I ran PBE calculations in VASP for 14 crystals that contain sulfur. The table gives their volume per atom, effective electron mass and effective hole mass. Unlike the other columns, the mean atomic mass is fixed by the formula.

```
crystal	structure	volume per atom (Å³)	mean atomic mass (u)	electron mass (mₑ)	hole mass (mₑ)
Al2CuAgS4	I-4	20.1	44.20	0.21	0.884
Na2S	P6_3/mmc	20.7	26.01	0.24	0.564
Cs2Al2SO3	R-3m	21.0	49.98	0.34	1.878
Zn7Se3S4	R3m	21.6	58.77	0.13	0.360
AgGaS2	I-42d	22.1	60.43	0.14	0.397
Ga2S3	Cc	22.5	47.13	0.24	0.629
ZnHgS2	R3m	23.4	82.52	0.06	0.147
Zn3TeSeS	Imm2	24.3	72.46	0.10	0.230
MnCd3S4	Amm2	25.0	65.05	0.10	0.301
Mg3Cd3TeS5	P31m	26.0	58.17	0.18	0.463
PbS	rock salt	27.2	119.63	0.16	0.147
Cd2TeS	Cm	31.0	96.12	0.07	0.179
In2TeS	Fdd2	31.1	97.32	0.50	0.529
TlReS4	I4_1/amd	31.5	86.47	0.75	0.796
```

Crystals with a larger effective electron mass mostly have a larger effective hole mass as well. It is a tendency, not a strict rule. Compare In2TeS with Al2CuAgS4. In2TeS has the larger effective electron mass of the two, 0.50 mₑ against 0.21 mₑ. Its effective hole mass is still smaller, 0.529 mₑ against 0.884 mₑ. PbS and MnCd3S4 form a further exception. PbS has 0.16 mₑ for its effective electron mass and MnCd3S4 has 0.10 mₑ, so the effective electron mass of PbS is larger. Even so, PbS has an effective hole mass of 0.147 mₑ, which is smaller than the 0.301 mₑ of MnCd3S4.